### Results for films that contain fluorine: band gap, mean nearest-neighbour distance and electron affinity

This table holds calculated values of band gap, mean nearest-neighbour distance and electron affinity for 14 films that contain fluorine. The calculations used PBEsol and were run in the unnamed plane-wave code.

```
crystal             crystal structure                     film  band gap (eV)  mean nearest-neighbour distance (Å)  electron affinity (eV)
SrF2(110)                           –   8 Å, Sr at the surface            5.7                                2.414                   0.926
KYF4(11-20)                      R-3m                   10.1 Å            6.5                                2.252                   1.142
ThNa2F6(10-10)                  P-62m                   20.7 Å            6.5                                2.264                   1.326
Ca2SF2(11-20)                   P-3m1                    9.7 Å            3.1                                2.367                   1.525
RbSrCO3F(11-20)                 P-6m2                   13.2 Å            3.7                                1.837                   1.621
CaF2(311)                    fluorite                    6.5 Å            6.3                                2.155                   1.812
K2TiF6(10-10)                   P-3m1                    9.9 Å            5.0                                2.060                   2.466
Ca6Pb4S5F10(11-20)                  –  10 Å, Pb at the surface            2.3                                2.374                   2.770
MgF2(110)                      rutile                   13.1 Å            5.9                                1.957                   2.982
Cs2NF(100)                          –   7 Å, Cs at the surface            0.7                                2.549                   3.431
MgFeF4(100)                      Cmmm                    6.7 Å            0.2                                1.962                   5.384
CrF3(10-10)                      R-3c                    7.1 Å            0.4                                1.833                   5.810
LiCu2F5(001)                     Cmcm                    4.9 Å            0.2                                1.873                   7.195
BaNiF6(11-20)                    R-3m                   11.0 Å            1.1                                1.902                   7.237
```

Crystals with a larger band gap mostly have a smaller electron affinity. An exception appears between MgF2(110) (band gap 5.9 eV, electron affinity 2.982 eV) and Ca2SF2(11-20) (band gap 3.1 eV, electron affinity 1.525 eV). The band gap is larger for MgF2(110), but its electron affinity is larger.